### Point defects in crystals that contain lead: calculated maximum shift of a host atom and outward shift of the neighbours

Listed below are the calculated maximum shift of a host atom and outward shift of the neighbours of 6 point defects in crystals that contain lead. All values come from PBEsol calculations carried out in SIESTA.

| crystal | crystal structure | defect | max. shift of a host atom (Å) | mean outward shift of neighbours (Å) |
|---|---|---|---|---|
| Li2MgPb | Heusler | Li vacancy, cell of 31 atoms | 0.29 | -0.16 |
| Pb3TeSeS | P3m1 | Se-on-Pb antisite (next to 3 S and 3 Se), cell of 24 atoms | 0.15 | 0.07 |
| Mg5Pb | R32 | Pb vacancy, cell of 23 atoms | 0.08 | -0.07 |
| PbCl2 | fluorite | Cl vacancy, cell of 23 atoms | 0.07 | 0.03 |
| PbS | rock salt | Pb vacancy, cell of 31 atoms | 0.07 | 0.05 |
| KPb2 | cubic Laves | Pb vacancy, cell of 23 atoms | 0.06 | -0.02 |

No clear connection between the maximum shift of a host atom and the outward shift of the neighbours can be seen among these crystals. Of all crystals listed, the Se-on-Pb antisite in Pb3TeSeS has the largest outward shift of the neighbours (0.07 Å), while the Li vacancy in Li2MgPb has the smallest (-0.16 Å).